Exercise: comparing electron affinity and ionisation energy across single layers

Here we look at 15 single layers. Their electron affinity and ionisation energy were calculated with LDA, using GPAW 26.7.0, and are collected in the table. The atomic positions and cell shapes come from an earlier relaxation with PBE+D3(BJ).

| crystal | electron affinity (eV) | ionisation energy (eV) |
|---|---|---|
| MnBi2Te4 | 4.49 | 4.9 |
| BiSb3Te6 | 4.28 | 5.1 |
| AlInTe3 | 5.12 | 5.2 |
| GaTe | 4.11 | 5.6 |
| Pt2SnSe6 | 4.62 | 5.6 |
| Sb2TeSe2 | 4.93 | 5.7 |
| BiSbTeSe2 | 5.01 | 5.8 |
| Y2Te2Se | 5.16 | 5.9 |
| WS2 | 4.04 | 5.9 |
| GeSnSe2S2 | 5.89 | 6.0 |
| CdPbI4 | 3.77 | 6.1 |
| Na2SnH6O6 | 2.38 | 6.2 |
| ZrHfS4 | 5.60 | 6.5 |
| Bi2S3 | 5.60 | 6.6 |
| YBiI6 | 3.72 | 6.7 |

The ionisation energy ranges from 4.9 eV for MnBi2Te4 up to 6.7 eV for YBiI6. For this set, the electron affinity and the ionisation energy appear to be unrelated. Splitting the table helps: the 7 crystals that contain tellurium average 5.5 eV in ionisation energy, while the others average 6.2 eV.